### Calculated transverse speed of sound, entropy at 298 K and volume per atom for crystals of space group P-3m1

Calculations with PET-OMAD-S in UPET provide the transverse speed of sound, entropy at 298 K and volume per atom of the 13 crystals of space group P-3m1 compiled below.

| crystal | transverse speed of sound (km/s) | entropy at 298 K (J/(K·mol of atoms)) | volume per atom (Å³) |
|---|---|---|---|
| ScIn2N3 | 3.723 | 21.8 | 12.09 |
| YSc2N3 | 5.395 | 17.1 | 12.17 |
| BeAl2Rh3 | 3.453 | 24.6 | 12.30 |
| Al3NiRu2 | 3.839 | 23.6 | 12.62 |
| Ti3RuOs2 | 3.066 | 28.1 | 14.27 |
| CaCd2P2 | 2.634 | 34.9 | 21.65 |
| SrCd2P2 | 2.563 | 36.7 | 23.12 |
| BaCd2P2 | 2.376 | 38.2 | 24.75 |
| SrCd2As2 | 2.156 | 42.3 | 25.03 |
| CdPb2Se3 | 1.604 | 50.0 | 26.24 |
| CaMg2Bi2 | 2.044 | 40.5 | 29.45 |
| BaMg2Sb2 | 2.294 | 39.7 | 31.59 |
| BaMg2Bi2 | 1.819 | 44.2 | 33.38 |

The transverse speed of sound of YSc2N3, 5.395 km/s, is the highest transverse speed of sound in the set. At the other end lies CdPb2Se3, with 1.604 km/s. The data show a tendency for the entropy at 298 K to be lower in crystals whose transverse speed of sound is higher. The tendency does not hold for Al3NiRu2 relative to ScIn2N3: with 3.839 km/s against 3.723 km/s, Al3NiRu2 has the higher transverse speed of sound, but its entropy at 298 K of 23.6 J/(K·mol of atoms) is higher than that of ScIn2N3, 21.8 J/(K·mol of atoms).